# Computed band gap, volume per atom and density for a set of crystals of space group P6_3mc

The table lists the band gap, volume per atom and density of 13 crystals of space group P6_3mc, calculated with rev-vdW-DF2 in VASP.

```json
[
  {"crystal": "GeSeS", "band gap (eV)": 0.00, "volume per atom (Å³)": 21.38, "density (g/cm³)": 4.76},
  {"crystal": "TiTe2", "band gap (eV)": 0.00, "volume per atom (Å³)": 27.01, "density (g/cm³)": 6.21},
  {"crystal": "HfTeSe", "band gap (eV)": 0.00, "volume per atom (Å³)": 27.65, "density (g/cm³)": 7.71},
  {"crystal": "MnTe2", "band gap (eV)": 0.00, "volume per atom (Å³)": 25.30, "density (g/cm³)": 6.79},
  {"crystal": "ZrSiC2", "band gap (eV)": 0.81, "volume per atom (Å³)": 13.32, "density (g/cm³)": 4.47},
  {"crystal": "PbBr2", "band gap (eV)": 2.42, "volume per atom (Å³)": 35.39, "density (g/cm³)": 5.74},
  {"crystal": "Ag2IBr", "band gap (eV)": 0.98, "volume per atom (Å³)": 29.56, "density (g/cm³)": 5.93},
  {"crystal": "LuAuGe", "band gap (eV)": 0.00, "volume per atom (Å³)": 20.03, "density (g/cm³)": 12.28},
  {"crystal": "BiSeCl", "band gap (eV)": 1.22, "volume per atom (Å³)": 29.75, "density (g/cm³)": 6.02},
  {"crystal": "PtSeS", "band gap (eV)": 0.19, "volume per atom (Å³)": 20.38, "density (g/cm³)": 8.31},
  {"crystal": "PbTe", "band gap (eV)": 0.00, "volume per atom (Å³)": 36.84, "density (g/cm³)": 7.55},
  {"crystal": "HfSiC2", "band gap (eV)": 1.00, "volume per atom (Å³)": 13.12, "density (g/cm³)": 7.29},
  {"crystal": "ZrTeSe", "band gap (eV)": 0.00, "volume per atom (Å³)": 28.02, "density (g/cm³)": 5.88}
]
```

No crystal in the table exceeds PbTe in volume per atom (36.84 Å³), and none falls below HfSiC2 (13.12 Å³). No clear relation between density and volume per atom appears in this table. In g/cm³, the density is 1.6605 times the ratio of the mean atomic mass (in u) to the volume per atom (in Å³).